## Data set on crystals of space group I4/mmm that contain silicon, with density and volume per atom

Listed are 10 crystals of space group I4/mmm that contain silicon with their density and volume per atom, as calculated in UPET 0.3.1 with PET-OMat-S. Mean atomic masses were taken from the formulas and were not a result of the calculations.

```
crystal   density (g/cm³)  volume per atom (Å³)  mean atomic mass (u)
BaSi2                4.40                  24.3                  64.5
YPt2Si2             10.29                  17.3                 107.0
YPd2Si2              6.92                  17.2                  71.6
CeIr2Si2            11.31                  17.1                 116.1
YOs2Si2             10.33                  16.9                 105.1
CeNi2Si2             6.73                  15.5                  62.7
YNi2Si2              5.84                  14.9                  52.5
DyFe2Si2             7.38                  14.9                  66.1
WSi2                 9.72                  13.7                  80.0
Ni2Si                7.36                  10.9                  48.5
```

Where the mean atomic mass was higher, the density was mostly higher too. The comparison of BaSi2 with Ni2Si ran the other way. With 64.5 u against 48.5 u, BaSi2 had the higher mean atomic mass, yet its density of 4.40 g/cm³ was lower than the 7.36 g/cm³ of Ni2Si. Even though its atoms were heavier, BaSi2 was less dense than Ni2Si. The reason was the larger volume per atom of BaSi2, 24.3 Å³ compared with 10.9 Å³, since density equals mean atomic mass over volume per atom. With one element moving down its group, as in YNi2Si2 5.84 g/cm³, YPd2Si2 6.92 g/cm³, YPt2Si2 10.29 g/cm³, the density rose every time. The 3 crystals that contain nickel had a mean density of 6.64 g/cm³, the others one of 8.62 g/cm³. The highest density was found for CeIr2Si2, at 11.31 g/cm³. The lowest density was that of BaSi2, at 4.40 g/cm³.